**Calculated lattice parameter a and maximum zone-centre phonon frequency without LO shift of crystals of space group Fm-3m that contain oxygen**

Calculated values of lattice parameter a and maximum zone-centre phonon frequency without LO shift are reported here for 11 crystals of space group Fm-3m that contain oxygen. All calculations used SevenNet-l3i5 as implemented in SevenNet 0.13.0.

| crystal | a (Å) | max. phonon at Γ, no LO shift (cm⁻¹) |
|---|---|---|
| LaLuAl2O6 | 7.4962 | 792.53 |
| Sr2TiGeO6 | 7.7895 | 776.52 |
| La2TiZnO6 | 7.9249 | 790.92 |
| K2TaSbO6 | 8.0364 | 850.30 |
| AlPb2BiO6 | 8.0991 | 684.59 |
| CsLiTa2O6 | 8.1105 | 846.79 |
| CaPb2TeO6 | 8.3850 | 737.66 |
| Ba2ZrSnO6 | 8.4348 | 759.18 |
| Sr2NbPbO6 | 8.5808 | 717.32 |
| LaMg2NbO6 | 8.5922 | 821.00 |
| Ca2LaNbO6 | 8.6297 | 826.02 |

In this table, maximum zone-centre phonon frequency without LO shift and lattice parameter a appear unrelated. Mean lattice parameter a: 8.6009 Å for the 3 crystals that contain niobium, 8.0345 Å for the remaining ones. Of all entries, Ca2LaNbO6 shows the largest lattice parameter a (8.6297 Å) and LaLuAl2O6 the smallest (7.4962 Å).